Calculated change in volume per atom, distance to the site's neighbours and substitution energy of copper-doped crystals

For 13 copper-doped crystals, the table gives change in volume per atom, distance to the site's neighbours and substitution energy. The values come from PBE calculations run in Quantum ESPRESSO.

```
crystal     crystal structure                                                                defect  change in volume (%)  mean distance to neighbours (Å)  substitution energy (eV)
Hf2NiPtGe2              P-4m2                                            Cu-doped, cell of 24 atoms                 0.469                            2.606                       1.4
Al2Ru                  I4/mmm                                            Cu-doped, cell of 27 atoms                 0.287                            2.811                       1.8
MgZn2O3                  P3m1                                            Cu-doped, cell of 36 atoms                -0.020                            2.007                       5.0
Zn3CdO4                  P3m1                                            Cu-doped, cell of 32 atoms                -0.172                            2.020                       2.5
MgZnGeO4                 Imma                                            Cu-doped, cell of 28 atoms                -0.205                            2.113                       2.1
Mg4ZrN4                 P-43m                                            Cu-doped, cell of 36 atoms                -0.498                            2.164                       1.8
ZnCdHgS3                 P3m1    Cu-doped, +2% biaxial strain in the (0001) plane, cell of 24 atoms                -0.669                            2.409                       1.7
ZnCdSe2                   R3m                                            Cu-doped, cell of 28 atoms                -0.879                            2.463                       1.6
Cd2SeS                   P3m1  Cu-doped, −2.4% biaxial strain in the (0001) plane, cell of 36 atoms                -0.912                            2.396                       1.3
MgMn2Te3                P-3m1                                            Cu-doped, cell of 36 atoms                -0.935                            2.960                       0.6
ZrHfO4                   P2_1                                            Cu-doped, cell of 24 atoms                -0.999                            2.170                      11.4
Au                        fcc                                            Cu-doped, cell of 27 atoms                -1.041                            2.883                       0.0
HfO2                 P4_2/nmc                                            Cu-doped, cell of 24 atoms                -1.872                            1.959                      11.8
```

Substitution energy does not follow change in volume per atom in any clear way here. Of all entries, Cu-doped Hf2NiPtGe2 has the largest change in volume per atom (0.469 %) and Cu-doped HfO2 the smallest (-1.872 %).